The 11 sheets that contain chromium in the table below were calculated with PBEsol in SIESTA, and for each we give the mean nearest-neighbour distance and net spin moment per atom.

| crystal | mean nearest-neighbour distance (Å) | net moment per atom (μB) |
|---|---|---|
| Cr2GeSnTe6 | 2.6849 | 0.600 |
| VCrF6 | 1.9185 | 0.625 |
| VCrCl6 | 2.3310 | 0.625 |
| CrCl3 | 2.3257 | 0.750 |
| CrSe2 | 2.4818 | 0.730 |
| CrS2 | 2.3274 | 0.679 |
| VCrI6 | 2.7134 | 0.625 |
| CrTe2 | 2.6917 | 0.803 |
| CrSnTe3 | 2.7639 | 0.600 |
| CrWSn2S8 | 2.2935 | 0.100 |
| VCrBr6 | 2.4928 | 0.625 |

At the top end of the net spin moment per atom values sits CrTe2 with 0.803 μB. At the bottom end is CrWSn2S8 with 0.100 μB. The net spin moment per atom and the mean nearest-neighbour distance do not appear to be related in any systematic way here.